The change in volume per atom, distance to the site's neighbours and substitution energy of barium-doped crystals from calculation

Below are the change in volume per atom, distance to the site's neighbours and substitution energy of 7 barium-doped crystals, obtained from PBE calculations in Quantum ESPRESSO.

| crystal | crystal structure | defect | change in volume (%) | mean distance to neighbours (Å) | substitution energy (eV) |
|---|---|---|---|---|---|
| LaYAl2O6 | R32 | Ba-doped, cell of 40 atoms | 1.776 | 2.5830 | 4.20 |
| LaIn3 | Cu3Au type | Ba-doped, cell of 32 atoms | 1.706 | 3.4588 | 1.04 |
| SrCaTi2O6 | I-42m | Ba-doped, cell of 40 atoms | 1.089 | 2.8159 | 0.62 |
| RbBr | Immm | Ba-doped, +3% biaxial strain in the (110) plane, cell of 32 atoms | 0.847 | 3.3040 | 0.68 |
| KAu5 | P6/mmm | Ba-doped, cell of 36 atoms | 0.504 | 3.5828 | −1.41 |
| Cs | hcp | Ba-doped, cell of 36 atoms | −2.090 | 5.3391 | 0.61 |
| Cs2SnCl6 | Fm-3m | Ba-doped, cell of 36 atoms | −3.676 | 3.5293 | −1.20 |

Ordered by change in volume per atom, the crystals fall roughly into the same order of substitution energy. Ba-doped SrCaTi2O6 is an exception: its change in volume per atom is larger than that of Ba-doped RbBr (1.089 % against 0.847 %), yet its substitution energy is lower (0.62 eV against 0.68 eV). At the top of the change in volume per atom scale stands Ba-doped LaYAl2O6 with 1.776 %, at the bottom Ba-doped Cs2SnCl6 with −3.676 %.

All defects are taken as neutral, with energies for atoms exchanged with the pure elements.